**Point defects in crystals that contain silicon: calculated maximum gap near the Fermi level and substitution energy**

The maximum gap near the Fermi level and substitution energy of 9 point defects in crystals that contain silicon are tabulated below. I obtained them from calculations with r2SCAN, carried out in VASP.

| crystal | crystal structure | defect | max. gap near the Fermi level (eV) | substitution energy (eV) |
|---|---|---|---|---|
| Sr3SiO | Pnma | As-doped, cell of 40 atoms | 0.52 | −1.4 |
| InCuSiSe4 | I-4 | B-doped, cell of 35 atoms | 1.50 | 1.7 |
| MgCu2SiS4 | Pmn2_1 | Ge-doped, cell of 32 atoms | 1.76 | 1.0 |
| GaCuSiSe4 | I-4 | Cd-doped, cell of 35 atoms | 1.86 | 0.9 |
| SiC | wurtzite | Zn-doped, cell of 36 atoms | 2.44 | 4.5 |
| Mg2SiO4 | P-3m1 | Sb-doped, cell of 42 atoms | 2.54 | 7.0 |
| SiGe5N8 | R-3m | B-doped, cell of 28 atoms | 2.68 | 2.2 |
| BeAg2SiS4 | I-4 | B-doped, cell of 40 atoms | 2.73 | 2.0 |
| ZnSiN2 | Pna2_1 | Sn-doped, cell of 32 atoms | 3.35 | 4.3 |

Sorting the table by substitution energy puts most crystals in a similar order by maximum gap near the Fermi level, so a higher substitution energy usually means a larger maximum gap near the Fermi level. An example against the trend: Zn-doped SiC has a higher substitution energy than B-doped BeAg2SiS4, 4.5 eV compared with 2.0 eV, and still a smaller maximum gap near the Fermi level, 2.44 eV compared with 2.73 eV. I find the highest substitution energy for Sb-doped Mg2SiO4, 7.0 eV, and the lowest substitution energy for As-doped Sr3SiO, −1.4 eV. All defects here are neutral. Their energies refer to atoms exchanged with the pure elements.